# Distance to the site's neighbours and change in volume per atom in a set of aluminium-doped crystals that contain arsenic

Listed below are 8 aluminium-doped crystals that contain arsenic together with their distance to the site's neighbours and change in volume per atom, each obtained from a PBE calculation in VASP.

\begin{tabular}{lrrrr}
\hline
crystal & crystal structure & defect & mean distance to neighbours (Å) & change in volume (\%) \\
\hline
MoSiAs & P4/nmm & Al-doped, cell of 24 atoms & 2.576 & 0.4 \\
GaIn2SbAs2 & P3m1 & Al-doped, cell of 24 atoms & 2.640 & -0.1 \\
InAs & zinc blende & Al-doped, cell of 32 atoms & 2.516 & -1.5 \\
In2SbAs & P-4m2 & Al-doped, cell of 32 atoms & 2.624 & -1.3 \\
GaInSbAs & P3m1 & Al-doped, cell of 32 atoms & 2.619 & -1.3 \\
Ga2AsP & R3m & Al-doped, cell of 28 atoms & 2.431 & 0.0 \\
ZnSnAsP & Pmm2 & Al-doped, cell of 32 atoms & 2.453 & 0.9 \\
In4SbAsP2 & R3m & Al-doped, cell of 32 atoms & 2.549 & -1.4 \\
\hline
\end{tabular}

No clear relationship between the distance to the site's neighbours and the change in volume per atom emerges from this table. Of the crystals listed, Al-doped ZnSnAsP has the largest change in volume per atom, at 0.9 %, and Al-doped InAs the smallest change in volume per atom, at -1.5 %.